### Calculated work function and density of states near the Fermi level for films with (010) faces

The table lists the work function and density of states near the Fermi level of 6 films with (010) faces, calculated with vdW-DF-C09 in SIESTA 5.4.2. These calculations started from structures that had already been relaxed with PBE.

| crystal | crystal structure | film | work function (eV) | DOS within 0.2 eV of the Fermi level (states/eV per atom) |
|---|---|---|---|---|
| HgPd2Pt(010) | C2/m | 7.3 Å | 4.5 | 1.1 |
| Al2CoCu(010) | Pmc2_1 | 5.1 Å | 4.4 | 0.8 |
| HfVSi4(010) | Amm2 | 8.9 Å | 4.3 | 0.5 |
| TiTaO4(010) | Cmmm | 10.2 Å | 4.3 | 0.4 |
| TiSiGe(010) | Imm2 | 7.0 Å | 4.2 | 0.6 |
| Zr2HfTiN2(010) | Amm2 | 7.7 Å | 2.8 | 0.9 |

The largest work function was found for HgPd2Pt(010), at 4.5 eV. The smallest work function belonged to Zr2HfTiN2(010), at 2.8 eV. In these results, density of states near the Fermi level and work function did not appear to be related in any clear way. The mean work function was 3.8 eV for the 3 crystals that contain titanium, and 4.4 eV for the rest.